## Tabulated volume per atom and formation energy of crystals of space group Pm that contain germanium

Calculations with r2SCAN in VASP provided the volume per atom and formation energy of 12 crystals of space group Pm that contain germanium, which are listed in the table below. The column with the mean atomic mass is derived from the formula and not from any calculation.

| crystal | volume per atom (Å³) | mean atomic mass (u) | formation energy (eV/atom) |
|---|---|---|---|
| ZrHfGe2O8 | 11.354 | 45.25 | −2.742 |
| Ba2GeTeSe2S | 32.682 | 94.98 | −1.528 |
| HfTiSiGe | 16.427 | 81.77 | −0.742 |
| Pt2Ir2Si3Ge | 15.010 | 116.44 | −0.700 |
| Pd4SiGe3 | 15.822 | 83.96 | −0.446 |
| Ni3PdSiGe3 | 13.685 | 66.06 | −0.334 |
| Co2NiPtGe4 | 13.864 | 82.77 | −0.248 |
| Co3PtGe4 | 13.749 | 82.80 | −0.203 |
| V2W2Si5Ge3 | 13.664 | 68.99 | −0.200 |
| Ta3WSi2Ge2 | 16.075 | 116.01 | −0.101 |
| GaGeSnSb3Te8 | 31.120 | 117.65 | −0.051 |
| Si2Ge5C5 | 13.187 | 39.95 | 0.461 |

Among these crystals, Ba2GeTeSe2S has the largest volume per atom, at 32.682 Å³, and ZrHfGe2O8 the smallest, at 11.354 Å³. For most pairs of crystals, the one with the higher mean atomic mass also has the larger volume per atom. The trend does not hold for Pt2Ir2Si3Ge and HfTiSiGe. Although the mean atomic mass of Pt2Ir2Si3Ge is higher, at 116.44 u compared with 81.77 u, its volume per atom is smaller: 15.010 Å³ against 16.427 Å³.